Computed formation energy and density of states near the Fermi level across crystals of space group P-6m2

Using VASP with rVV10, we calculated the formation energy and density of states near the Fermi level of 17 crystals of space group P-6m2. The results are tabulated here.

| crystal | formation energy (eV/atom) | DOS within 0.2 eV of the Fermi level (states/eV per atom) |
|---|---|---|
| NbFeS4 | -0.747 | 0.7 |
| ZrVTe2S2 | -0.676 | 0.9 |
| ZrWTe2S2 | -0.604 | 0.6 |
| CrReS4 | -0.540 | 0.6 |
| InPbAsI2 | -0.403 | 0.1 |
| TaCrTe2Se2 | -0.350 | 0.8 |
| MoSnSe4 | -0.221 | 0.3 |
| GePbSe2 | -0.185 | 0.2 |
| CdGeSe2 | -0.171 | 0.5 |
| NbWTe4 | -0.155 | 0.6 |
| TaWTe4 | -0.091 | 0.5 |
| NbSbTe4 | -0.088 | 0.9 |
| LuMg6Sc | -0.028 | 0.9 |
| HgGeSe2 | 0.036 | 0.3 |
| TcBrN | 0.373 | 0.8 |
| ReSbBr | 0.475 | 1.0 |
| InBN2 | 1.170 | 0.1 |

In this set, density of states near the Fermi level and formation energy appear unrelated. The highest formation energy in the table belongs to InBN2 (1.170 eV/atom), the lowest to NbFeS4 (-0.747 eV/atom).